For 16 point defects in crystals that contain nickel, the defect formation energy and maximum shift of a host atom were calculated with MACE-MPA-0 using MACE, and the results are collected in the table below.

```
crystal     crystal structure                                                                             defect  defect formation energy (eV)  max. shift of a host atom (Å)
AlCoNiRu                F-43m                                                Al-on-Ni antisite, cell of 32 atoms                        -1.689                           0.01
Al3Ni2                  P-3m1                                  Ni-on-Al antisite (6-fold site), cell of 30 atoms                         0.373                           0.11
Li2InNi                 F-43m                        In-on-Li antisite (next to 4 In and 4 Li), cell of 32 atoms                         0.474                           0.13
YAlNi                   P-62m                                  Al-on-Ni antisite (9-fold site), cell of 27 atoms                         0.498                           0.12
TiZn2Ni2Au               P4mm                                                   B interstitial, cell of 25 atoms                         0.500                           0.34
Ni3Si                  P4/mmm  Ni vacancy (site 1 of 2), +2% biaxial strain in the (001) plane, cell of 31 atoms                         0.758                           0.08
NiPd2IrGe2              P-4m2                                                Ir-on-Ni antisite, cell of 24 atoms                         0.887                           0.09
Al2Ni                   P-3m1                                                       Al vacancy, cell of 26 atoms                         0.902                           0.06
Al7Ni                    C2/m                                                Al-on-Ni antisite, cell of 32 atoms                         0.970                           0.14
La2InNi2               P4/mbm                                                Ni-on-In antisite, cell of 30 atoms                         1.219                           0.23
Al5Co2Ni3                Cmmm                        Ni-on-Al antisite (next to 6 Co and 2 Ni), cell of 40 atoms                         1.355                           0.06
AlNi                     R-3m                                                   C interstitial, cell of 33 atoms                         1.411                           0.17
MnZnNi6                P4/mmm                                         Ni vacancy (site 2 of 2), cell of 31 atoms                         1.449                           0.09
ZrHfAl2Ni2              P-62m                                         Ni vacancy (site 3 of 3), cell of 35 atoms                         1.751                           0.11
Mg2GaNi3                 R-3m                                                       Ga vacancy, cell of 23 atoms                         2.274                           0.07
ScNiSb           half-Heusler                                                       Sb vacancy, cell of 47 atoms                         4.521                           0.12
```

At the top of the range for defect formation energy is the Sb vacancy in ScNiSb, with 4.521 eV. At the bottom is the Al-on-Ni antisite in AlCoNiRu, with -1.689 eV. In this table there is no clear relation between the defect formation energy and the maximum shift of a host atom. A similar defect formation energy does not imply a similar maximum shift of a host atom. For the Al-on-Ni antisite in YAlNi and the B interstitial in TiZn2Ni2Au the defect formation energies are 0.498 eV and 0.500 eV, whereas the maximum shifts of a host atom are 0.12 Å and 0.34 Å.